Density and lattice parameter a across crystals of space group P6_3/mmc that contain silicon

The table we put together listed the density and lattice parameter a of 9 crystals of space group P6_3/mmc that contain silicon, all calculated with PBE in SIESTA. With PBE, volumes tend to come out a little larger than measured, which makes densities a little too low.

<table>
<tr><th>crystal</th><th>density (g/cm³)</th><th>a (Å)</th></tr>
<tr><td>LaIr3SiGe</td><td>12.81</td><td>5.6723</td></tr>
<tr><td>SiO2</td><td>1.88</td><td>5.3158</td></tr>
<tr><td>Ca2Si</td><td>2.28</td><td>5.1113</td></tr>
<tr><td>CuAgSi</td><td>7.27</td><td>4.2731</td></tr>
<tr><td>LaCuSi</td><td>5.90</td><td>4.2503</td></tr>
<tr><td>Pd2Si</td><td>9.24</td><td>4.2113</td></tr>
<tr><td>CdCuSi</td><td>6.52</td><td>4.1381</td></tr>
<tr><td>NiSi</td><td>4.65</td><td>3.9785</td></tr>
<tr><td>Si</td><td>2.25</td><td>3.8678</td></tr>
</table>

LaIr3SiGe stood out with the largest lattice parameter a of the set, 5.6723 Å, and Si with the smallest lattice parameter a, 3.8678 Å. Here lattice parameter a did not follow density in either direction in any clear way.